Runs with MACE-MPA-0 in MACE 0.3.16 give the elastic constant C11, transverse speed of sound, Young's modulus and density of 7 crystals of space group I4/mmm shown below.

| crystal | C11 (GPa) | transverse speed of sound (km/s) | Young's modulus (GPa) | density (g/cm³) |
|---|---|---|---|---|
| V7Ni | 260 | 2.783 | 141 | 6.612 |
| TaAs2 | 333 | 3.002 | 241 | 10.780 |
| Rb2PtH4 | 28 | 1.364 | 21 | 4.172 |
| VCo3 | 319 | 3.520 | 274 | 8.541 |
| Hf2MoSi6 | 250 | 3.408 | 224 | 7.690 |
| Gd2YO2 | 106 | 2.187 | 70 | 5.634 |
| Fe2CoNi | 188 | 2.567 | 146 | 8.283 |

Across the table, Young's moduli and densities mostly rise together. Exceptions exist, among them VCo3 and TaAs2. The Young's modulus of VCo3 is higher (274 GPa versus 241 GPa), while its density is lower (8.541 g/cm³ versus 10.780 g/cm³). The density ranges from 4.172 g/cm³ for Rb2PtH4 to 10.780 g/cm³ for TaAs2.